Table of density, formation energy and effective hole mass: crystals of 5 elements

Here are the density, formation energy and effective hole mass of 8 crystals of 5 elements. None of these values is taken from experiment: each comes from my own PBE+D3(BJ) calculation in CP2K 2026.2.

```
crystal	density (g/cm³)	formation energy (eV/atom)	hole mass (mₑ)
Bi4Sb4Te5SeS6 (Pm)	6.598	-0.22	0.2
Bi4Sb4TeSe5S6 (Pm)	6.416	-0.29	0.2
Zn4SiGeSn2N8 (P1)	5.995	-0.29	0.5
Sb4TeSeS2I4 (Pm)	5.604	-0.47	0.6
Zn3CdTe2SeS (Cm)	5.346	-0.53	0.2
Zn3CdTeSe2S (Cmm2)	5.240	-0.61	0.2
Ca8SbAsP2I4 (P-1)	3.730	-1.56	0.6
Na4MgTe2BrCl (I4mm)	3.447	-1.23	0.5
```

Crystals with a higher density mostly have a higher formation energy as well. The tendency does not hold for Ca8SbAsP2I4 and Na4MgTe2BrCl: although the density of Ca8SbAsP2I4 (3.730 g/cm³) is higher than that of Na4MgTe2BrCl (3.447 g/cm³), the formation energy of Ca8SbAsP2I4 (-1.56 eV/atom) is lower than that of Na4MgTe2BrCl (-1.23 eV/atom). Of the crystals in the table, 5 contain selenium. Their mean density is 5.841 g/cm³, against 4.391 g/cm³ for the remaining ones. The density is highest for Bi4Sb4Te5SeS6, with 6.598 g/cm³, and lowest for Na4MgTe2BrCl, with 3.447 g/cm³.